### Table of densities for crystals of space group P6/mmm

The table contains 10 crystals of space group P6/mmm together with their densities, which were calculated with PBE in VASP. The mean atomic mass followed from the formula and was therefore not one of the calculated results.

| crystal | density (g/cm³) | mean atomic mass (u) |
|---|---|---|
| PtB10 | 4.32 | 27.6 |
| MoC2 | 5.79 | 40.0 |
| Mo2Si5 | 5.64 | 47.5 |
| Ni2Cl | 5.92 | 50.9 |
| NbIn2S3 | 4.76 | 69.8 |
| Fe2PbO | 8.65 | 83.7 |
| La3Hf2C4 | 5.30 | 91.3 |
| AlIr3Ge | 9.69 | 135.3 |
| HfAu3Sb2 | 12.37 | 168.8 |
| HfRe2 | 15.62 | 183.6 |

- Of all the crystals in the table, HfRe2 had the highest density (15.62 g/cm³), and PtB10 had the lowest density (4.32 g/cm³).
- When the crystals were compared, those with a higher mean atomic mass mostly also had a higher density.
- NbIn2S3 and MoC2 went against this. With 69.8 u, NbIn2S3 had a higher mean atomic mass than MoC2, which had 40.0 u. Even so, the density of NbIn2S3, 4.76 g/cm³, was lower than that of MoC2, 5.79 g/cm³.
- Even with heavier atoms, NbIn2S3 ended up less dense than MoC2. The reason was the volume per atom, which was 24.4 Å³ for NbIn2S3 and only 11.5 Å³ for MoC2.
- For the 3 crystals that contain hafnium, the mean density came to 11.10 g/cm³, compared with 6.40 g/cm³ for all the others.